# Band gap, density of states near the Fermi level and surface energy of films that contain zinc

Using Quantum ESPRESSO with PBEsol, the band gap, density of states near the Fermi level and surface energy were calculated for 9 films that contain zinc. The table shows the results.

| crystal | crystal structure | film | band gap (eV) | DOS within 0.2 eV of the Fermi level (states/eV per atom) | surface energy (J/m²) |
|---|---|---|---|---|---|
| ZnAl4Cu(100) | I422 | 6.1 Å | 0.0 | 0.26 | 1.13 |
| MgZn2(10-10) | P6_3/mmc | 4.5 Å | 0.0 | 0.34 | 0.97 |
| ZnNi(110) | P4/mmm | 11.3 Å | 0.0 | 0.40 | 1.94 |
| Zn4Ni3Ag(010) | Cmmm | 12.0 Å | 0.0 | 0.43 | 2.00 |
| ZnAl2(001) | Immm | 4.2 Å | 0.0 | 0.44 | 1.09 |
| CaZnAg(001) | C2/m | 5.3 Å | 0.0 | 0.53 | 0.71 |
| VZn2Au(110) | P4/mmm | 7.7 Å | 0.0 | 0.54 | 1.54 |
| TiZn2Pd(110) | P4/mmm | 4.2 Å | 0.0 | 0.95 | 1.56 |
| CaMnZn2(100) | P4/nmm | 6.1 Å | 0.0 | 0.97 | 0.72 |

No clear connection between density of states near the Fermi level and surface energy appears among the crystals listed. Of all the crystals listed, Zn4Ni3Ag(010) has the highest surface energy (2.00 J/m²) and CaZnAg(001) the lowest (0.71 J/m²). The density of states near the Fermi level of CaZnAg(001) (0.53 states/eV per atom) is close to that of VZn2Au(110) (0.54 states/eV per atom). Their surface energy, however, differs clearly: 0.71 J/m² for CaZnAg(001), 1.54 J/m² for VZn2Au(110).